A table of maximum atomic spin moment, change in volume per atom and distance to the site's neighbours for point defects in crystals that contain nitrogen

Using PBEsol as implemented in GPAW, we computed the maximum atomic spin moment, change in volume per atom and distance to the site's neighbours of 8 point defects in crystals that contain nitrogen, and the table shows them side by side.

```
crystal   crystal structure                      defect  max. spin moment of an atom (μB)  change in volume (%)  mean distance to neighbours (Å)
Si3N4                  P31c   C-doped, cell of 28 atoms                             0.226                   1.0                            1.816
Si5GeN8                  Pm                     12.5% C                             0.219                   2.6                            1.820
SiGeN2O                  Cm                    16.7% Al                             0.083                   2.6                            1.825
Ge3N4                P6_3/m   C-doped, cell of 28 atoms                             0.241                   1.2                            1.908
AlBN2                Pmc2_1  Ge-doped, cell of 32 atoms                             0.105                   4.3                            1.954
MoN                P6_3/mmc                      25% Mn                             2.120                  -3.6                            2.079
Ge3Sn3N8               R-3m  In-doped, cell of 28 atoms                             0.049                   3.1                            2.096
AlN             zinc blende  Cd-doped, cell of 54 atoms                             0.066                   1.5                            2.142
```

Across the table, changes in volume per atom run from -3.6 % for MoN with 25% Mn to 4.3 % for Ge-doped AlBN2. A larger maximum atomic spin moment generally goes with a smaller change in volume per atom here, although individual crystals may not follow it. Ge-doped AlBN2 and Cd-doped AlN do not fit the pattern. The maximum atomic spin moment of Ge-doped AlBN2, 0.105 μB, is larger than that of Cd-doped AlN, 0.066 μB, but its change in volume per atom is larger: 4.3 % versus 1.5 %.